The volume per atom, minimum direct gap and maximum zone-centre phonon frequency without LO shift of 6 crystals of space group C2 that contain tellurium were obtained from r2SCAN calculations performed with the unnamed code and are collected in the table.

```
crystal	volume per atom (Å³)	minimum direct gap (eV)	max. phonon at Γ, no LO shift (cm⁻¹)
In2Cu2Te3S	27.797	0.4	275.70
AlGaCu2Te2Se2	24.495	0.9	329.35
CdHg2Te3	32.935	1.2	180.31
Zn2Cd2Te3Se	30.093	1.3	195.51
Mg2Cd2Te3Se	32.614	2.0	273.70
Be2Cd2Te3Se	26.600	2.0	462.69
```

Among the crystals listed, the maximum zone-centre phonon frequency without LO shift is highest for Be2Cd2Te3Se, at 462.69 cm⁻¹, and lowest for CdHg2Te3, at 180.31 cm⁻¹. Crystals with a higher maximum zone-centre phonon frequency without LO shift tend to have a smaller volume per atom. Not every pair fits. For Mg2Cd2Te3Se the maximum zone-centre phonon frequency without LO shift is 273.70 cm⁻¹ and the volume per atom is 32.614 Å³. For Zn2Cd2Te3Se they are 195.51 cm⁻¹ and 30.093 Å³. The volume per atom of Mg2Cd2Te3Se is larger, although its maximum zone-centre phonon frequency without LO shift is higher.